This entry collects 18 point defects in crystals that contain zirconium. For each one, the change in volume per atom and distance to the site's neighbours were calculated with PBEsol, and the runs were done in the unnamed plane-wave code.

| crystal | crystal structure | defect | change in volume (%) | mean distance to neighbours (Å) |
|---|---|---|---|---|
| ZrNi2Si2 | I4/mmm | Ta-doped, cell of 25 atoms | −1.3 | 2.941 |
| Ba2ZrTiO6 | Fm-3m | V-doped, cell of 40 atoms | −1.3 | 1.989 |
| Zr3C2 | R-3c | 6.25% N | −0.4 | 2.296 |
| Zr3TaC4 | Pm-3m | Hf-doped, cell of 32 atoms | −0.2 | 2.288 |
| ZrTiPb2O6 | Pmm2 | Sb-doped, cell of 40 atoms | 0.0 | 2.582 |
| Zr2Hf2CN3 | R3m | O-doped, cell of 32 atoms | 0.0 | 2.349 |
| ZrHf3Nb4N8 | P-6m2 | O-doped, cell of 32 atoms | 0.2 | 2.265 |
| ZrTi2Cr2N5 | R3m | 6.67% C | 0.6 | 2.163 |
| Zr2SN2 | P6_3/mmc | 12.5% As | 0.8 | 2.987 |
| Zr4Hf | P-6m2 | 16.7% Y | 1.1 | 3.212 |
| ZrH2 | I4/mmm | O-doped, cell of 48 atoms | 1.4 | 2.160 |
| ZrHfC2 | R-3m | Ge-doped, cell of 64 atoms | 1.6 | 2.481 |
| ZrZn2 | cubic Laves | Cd-doped, cell of 24 atoms | 1.8 | 2.644 |
| Zr5Al2C3 | R-3m | P-doped, cell of 30 atoms | 2.0 | 2.450 |
| ZrPdAs | P-62m | Bi-doped, cell of 27 atoms | 2.5 | 2.855 |
| ZrSiC2 | P3m1 | As-doped, cell of 48 atoms | 2.7 | 2.289 |
| Zr2InN | P6_3/mmc | 12.5% P | 2.8 | 2.422 |
| Zr5HfN6 | P-1 | Pb-doped, cell of 24 atoms | 3.5 | 2.460 |

If you sort the entries by distance to the site's neighbours, the change in volume per atom does not follow any clear pattern. If you separate out the 3 crystals that contain titanium, their mean distance to the site's neighbours comes to 2.245 Å. The remaining crystals have a mean of 2.540 Å.